### Calculated formation energy, mean nearest-neighbour distance and density of crystals of three elements

The formation energy, mean nearest-neighbour distance and density of 18 crystals of three elements were calculated with MACE-MPA-0, using MACE, and are collected in the table. The mean atomic mass is fixed by the formula and is not an output of the calculations.

```
crystal	structure	formation energy (eV/atom)	mean atomic mass (u)	mean nearest-neighbour distance (Å)	density (g/cm³)
Hg2BiBr	P3m1	-0.127	173	2.9150	8.511
Ba4BiP	Cmcm	-0.724	132	3.4420	5.351
KHgTe	C2/m	-0.618	122	3.1033	5.511
GaIn3Sb4	R3m	-0.118	113	2.7964	5.416
Zr3Hf2Se10	I4/mmm	-1.021	95	2.8405	6.647
FeNiSn2	P6/mmm	-0.099	88	2.6499	8.273
SrRu2As2	I4/mmm	-0.677	88	2.6307	7.181
Zn2CdSe3	Imm2	-0.688	80	2.5204	5.168
ZrHf3S8	P-4m2	-1.301	74	2.5275	5.907
CuAgO	Cmme	-0.354	62	1.9396	6.580
Ga3AsP2	C222	-0.403	58	2.4025	4.402
SrMnS3	P6_3mc	-1.111	48	2.5302	3.814
NbInO4	I-4m2	-2.273	45	2.0360	5.158
K4Sb2O5	Amm2	-1.575	44	2.2527	3.304
SnSiO4	P-6m2	-2.140	35	1.6951	2.550
Ti5NbN6	C2/m	-1.648	35	2.0965	5.904
LiNbO3	C2/c	-2.609	30	1.9514	3.895
Na7AgO4	R-3m	-0.987	28	2.1529	2.204
```

Ba4BiP has the largest mean nearest-neighbour distance in the table (3.4420 Å) and SnSiO4 the smallest (1.6951 Å). Crystals with a higher mean atomic mass mostly have a larger mean nearest-neighbour distance as well. The tendency does not hold for CuAgO and K4Sb2O5. Although CuAgO has the higher mean atomic mass of the two (62 u, 44 u), its mean nearest-neighbour distance of 1.9396 Å is smaller than the 2.2527 Å of K4Sb2O5.